Exercise: mean nearest-neighbour distance, formation energy, density and density of states near the Fermi level for a set of crystals that contain tantalum

Here 11 crystals that contain tantalum are set out with their mean nearest-neighbour distance, formation energy, density and density of states near the Fermi level. None of these figures is measured: each was computed with PBEsol in GPAW.

```
crystal             mean nearest-neighbour distance (Å)  formation energy (eV/atom)  density (g/cm³)  DOS within 0.2 eV of the Fermi level (states/eV per atom)
TaGe (zinc blende)                                2.507                       1.106             8.68                                                        0.8
TiTa2VSi4 (P2/m)                                  2.483                      -0.177             7.50                                                        0.7
TiTaAl6 (P-6m2)                                   2.772                      -0.234             5.17                                                        0.6
TaWC2 (C2/m)                                      2.154                      -0.254            15.18                                                        0.3
Ta3W2C5 (C2/m)                                    2.177                      -0.335            15.10                                                        0.4
ZrTaSi2 (Pmmm)                                    2.653                      -0.440             8.29                                                        0.5
TaMoSi3Ge (Amm2)                                  2.653                      -0.452             8.42                                                        0.3
TaMo2Si5Ge (Cm)                                   2.615                      -0.489             7.75                                                        0.3
TiTa2Si6 (C222)                                   2.557                      -0.621             7.52                                                        0.2
TaWMo3P5 (P3m1)                                   2.451                      -0.753             9.28                                                        0.4
Zr2TaNbN4 (Pmm2)                                  2.208                      -1.612             9.66                                                        0.3
```

As a general tendency, where the formation energy is higher, the density of states near the Fermi level is higher too. This does not hold for every pair. Although the formation energy of TaWC2 (-0.254 eV/atom) is higher than that of TaWMo3P5 (-0.753 eV/atom), the density of states near the Fermi level of TaWC2 is lower: 0.3 states/eV per atom against 0.4 states/eV per atom.

Averaged over the 3 crystals that contain germanium, the formation energy comes to 0.055 eV/atom, compared with -0.553 eV/atom for the rest. Of all the crystals listed, TaGe has the highest formation energy (1.106 eV/atom) and Zr2TaNbN4 the lowest (-1.612 eV/atom). These calculations say nothing about whether each crystal can be made, and a number of them exist only on paper.